# Point defects in crystals that contain platinum: maximum gap near the Fermi level, defect formation energy and maximum shift of a host atom

The table lists the maximum gap near the Fermi level, defect formation energy and maximum shift of a host atom of 7 point defects in crystals that contain platinum, calculated with r2SCAN in the unnamed plane-wave code.

```
crystal       crystal structure                                                              defect  max. gap near the Fermi level (eV)  defect formation energy (eV)  max. shift of a host atom (Å)
Hf2AlPt2Sb                I-42d                                 Sb-on-Al antisite, cell of 24 atoms                                1.10                          2.12                           0.08
PtSbAs                    P2_13                                 Pt-on-As antisite, cell of 48 atoms                                0.23                          1.76                           0.14
K2PtCl4                  P4/mmm                                        Cl vacancy, cell of 27 atoms                                1.41                          3.07                           0.16
TiPtSn             half-Heusler                                        Pt vacancy, cell of 23 atoms                                0.58                          3.89                           0.16
PtSn3SeS7                   R3m                                 Pt-on-Sn antisite, cell of 24 atoms                                0.98                          0.00                           0.17
Ca2PtO4                    Pbam                 O vacancy (next to 4 Ca and 1 Pt), cell of 27 atoms                                1.25                          3.83                           0.24
ZrPtSn2Se4S4                  –  Sn-on-Se antisite (next to 2 Sn and 1 Zr), sheet, cell of 36 atoms                                0.59                          2.45                           0.72
```

Maximum shift of a host atom and defect formation energy show no systematic correlation here. The defect formation energy ranges from 0.00 eV for the Pt-on-Sn antisite in PtSn3SeS7 to 3.89 eV for the Pt vacancy in TiPtSn. The defects considered carry no charge, and the elemental phases serve as the source and sink of exchanged atoms.